## The volume per atom and maximum atomic spin moment of crystals that contain manganese

Using PBEsol in the unnamed code, the volume per atom and maximum atomic spin moment were calculated for 11 crystals that contain manganese, and these values make up the table below.

```
crystal	structure	volume per atom (Å³)	max. spin moment of an atom (μB)
MnFe2Pd8Pt	Pmm2	14.14	3.823
Mn3O4	I4_1/amd	11.07	3.783
Mn3Ni8Pt	C2/m	11.25	3.054
MnFeRhSi	F-43m	11.75	2.924
Mn2Ni3Ir3	P4mm	12.19	2.729
MnCo2MoP2	Pmn2_1	11.37	2.589
LiMn4CuS8	F-43m	15.84	2.301
MnCd2SiO6	Fm-3m	9.70	2.252
Mn4Co4CO	P4/mmm	10.48	2.088
MnCoB2	Pmc2_1	7.81	1.491
LuMn2	cubic Laves	14.32	0.271
```

Comparing the maximum atomic spin moment with the volume per atom, no clear relation between the two can be seen for these crystals. At 3.823 μB, the maximum atomic spin moment of MnFe2Pd8Pt is the largest in the table, whereas LuMn2 has the smallest maximum atomic spin moment, with 0.271 μB.